### Calculated distance to the site's neighbours and change in volume per atom of point defects in crystals that contain selenium

These are my MACE-MPA-0 results from MACE for 12 point defects in crystals that contain selenium, listing the distance to the site's neighbours and change in volume per atom of each.

| crystal | crystal structure | defect | mean distance to neighbours (Å) | change in volume (%) |
|---|---|---|---|---|
| Ga2CdSe4 | I-4 | Ge-doped, cell of 35 atoms | 2.443 | −0.099 |
| Mg3Cd3Te5Se | P3m1 | 11.1% In | 2.884 | 0.131 |
| AlAgSeS | R3m | 14.3% Zn, +3% biaxial strain in the (0001) plane | 2.262 | 1.423 |
| PbSe | rock salt | 12.5% Ag | 2.993 | −4.030 |
| Zn3Be2Te3Se2 | R3m | Bi-doped, cell of 30 atoms | 2.659 | 0.061 |
| Zn3CdSeS3 | R3m | 16.7% Au | 2.514 | 2.009 |
| Ge2SnTeSe2 | P3m1 | 12.5% P | 2.824 | −2.171 |
| Cd2TeSe | R3m | P-doped, cell of 28 atoms | 2.535 | −0.938 |
| Sn4Se3S5 | R3m | 25% Ga | 2.543 | −3.046 |
| Be3CdSe3S | R3m | Sb-doped, cell of 32 atoms | 2.408 | 2.528 |
| MgSeO4 | Cmcm | Nb-doped, cell of 36 atoms | 1.862 | 2.024 |
| Cu3PSe4 | I-42m | Mo-doped, cell of 40 atoms | 2.398 | 0.634 |

The change in volume per atom and the distance to the site's neighbours run against each other fairly well: a larger change in volume per atom mostly means a smaller distance to the site's neighbours, with some exceptions. It doesn't hold for every pair. For Mg3Cd3Te5Se with 11.1% In I get a change in volume per atom of 0.131 % and a distance to the site's neighbours of 2.884 Å, for P-doped Cd2TeSe a change in volume per atom of −0.938 % and a distance to the site's neighbours of 2.535 Å, so Mg3Cd3Te5Se with 11.1% In has the larger change in volume per atom but its distance to the site's neighbours is larger. The change in volume per atom of Zn3CdSeS3 with 16.7% Au (2.009 %) is very close to that of Nb-doped MgSeO4 (2.024 %). Their distance to the site's neighbours is not: I get 2.514 Å and 1.862 Å. Sb-doped Be3CdSe3S has the largest change in volume per atom in the table at 2.528 %, and PbSe with 12.5% Ag has the smallest change in volume per atom at −4.030 %.